## Point defects in crystals that contain oxygen: maximum shift of a host atom and outward shift of the neighbours

This exercise uses 7 point defects in crystals that contain oxygen. Their maximum shift of a host atom and outward shift of the neighbours come from calculations with rigid-ion Morse in LAMMPS.

\begin{tabular}{lrrrr}
\hline
crystal & crystal structure & defect & max. shift of a host atom (Å) & mean outward shift of neighbours (Å) \\
\hline
CaMg4O5 & R-3m & Ca-on-Mg antisite (site 2 of 2), cell of 40 atoms & 0.10 & 0.100 \\
MgZnSi2O6 & R3 & Zn-on-Mg antisite, cell of 40 atoms & 0.03 & -0.019 \\
SiGe2SnO8 & Pmmm & Sn-on-Ge antisite (site 2 of 2), cell of 36 atoms & 0.12 & 0.095 \\
Mg6ZnO7 & C2/m & Zn-on-Mg antisite (site 2 of 3), cell of 42 atoms & 0.02 & -0.015 \\
Mg3Zn2O5 & C2/m & Mg-on-Zn antisite, cell of 30 atoms & 0.02 & 0.015 \\
MgZn5O6 & P3m1 & Mg-on-Zn antisite (site 1 of 5), cell of 36 atoms & 0.03 & 0.023 \\
Ba3ZrSn2O9 & P4/mmm & Zr-on-Sn antisite, cell of 30 atoms & 0.04 & 0.027 \\
\hline
\end{tabular}

There is a trend. A larger maximum shift of a host atom tends to go with a larger outward shift of the neighbours. Compare the Zn-on-Mg antisite in MgZnSi2O6 and the Mg-on-Zn antisite in Mg3Zn2O5. The maximum shift of a host atom is larger for the Zn-on-Mg antisite in MgZnSi2O6, 0.03 Å against 0.02 Å. Still, the outward shift of the neighbours of the Zn-on-Mg antisite in MgZnSi2O6 is smaller, -0.019 Å against 0.015 Å. Split the table in two. The 4 crystals that contain zinc have a mean maximum shift of a host atom of 0.03 Å. The rest have 0.09 Å.